Please find below the gap between filled and empty levels and maximum atomic spin moment of 8 point defects in crystals that contain sulfur, which I calculated with PBEsol in VASP.

| crystal | crystal structure | defect | gap between filled and empty levels (eV) | max. spin moment of an atom (μB) |
|---|---|---|---|---|
| Cu2ZnSnS4 | I-42m | Co-doped, cell of 32 atoms | 0.00 | 1.7 |
| TlBS3 | P2_1/c | 12.5% Si | 0.11 | 0.2 |
| LiAlS2 | P3m1 | Al vacancy, cell of 35 atoms | 0.48 | 0.3 |
| Mg3CdS4 | R3m | Cd vacancy, −1.5% biaxial strain in the (111) plane, cell of 31 atoms | 0.00 | 0.2 |
| GeSnS4 | I-4 | Bi-doped, cell of 30 atoms | 0.18 | 0.1 |
| MnSO4 | Cmcm | 4.17% N | 0.16 | 4.5 |
| BaB2S4 | Cc | B interstitial, cell of 29 atoms | 0.51 | 0.3 |
| Cu2WS4 | – | 12.5% As, sheet | 0.09 | 0.2 |

Across these crystals, the maximum atomic spin moment and the gap between filled and empty levels vary without any clear relation to each other.